The values in this table are gap between filled and empty levels and maximum atomic spin moment for 11 point defects in crystals that contain silicon, calculated in VASP at the PBEsol level.

```
crystal	crystal structure	defect	gap between filled and empty levels (eV)	max. spin moment of an atom (μB)
SiO2	P6_322	25% Sb	0.000	0.235
Cs2SiF6	Fm-3m	Cu interstitial, cell of 37 atoms	0.672	0.317
CaLi2SiO4	I-42m	Ca-on-Li antisite, cell of 32 atoms	0.000	0.166
Si2GeSnO8	C2	Fe-doped, cell of 48 atoms	0.699	3.055
TiSi2O6	C222	Ta-doped, cell of 36 atoms	0.783	0.569
In2Si2O7	C2/m	4.76% N	0.582	0.499
Mg2HfSiO6	R3	Ga-doped, cell of 40 atoms	0.000	0.087
MgSiO3	Pnma	Si vacancy, cell of 39 atoms	0.000	0.395
MgSiAs2	I-42d	Si-on-As antisite, cell of 32 atoms	0.078	0.170
Si2GeN4	Cc	N vacancy (site 1 of 4), cell of 27 atoms	0.040	0.132
Si4SnC5	P3m1	C interstitial, cell of 31 atoms	0.049	0.345
```

In most cases, a crystal whose maximum atomic spin moment is larger also has a gap between filled and empty levels that is larger. The Si vacancy in MgSiO3 goes against this. Its maximum atomic spin moment is larger than that of the Si-on-As antisite in MgSiAs2 (0.395 μB against 0.170 μB), yet its gap between filled and empty levels is smaller (0.000 eV against 0.078 eV). The mean gap between filled and empty levels is 0.026 eV for the 3 crystals that contain magnesium and 0.353 eV for all the others.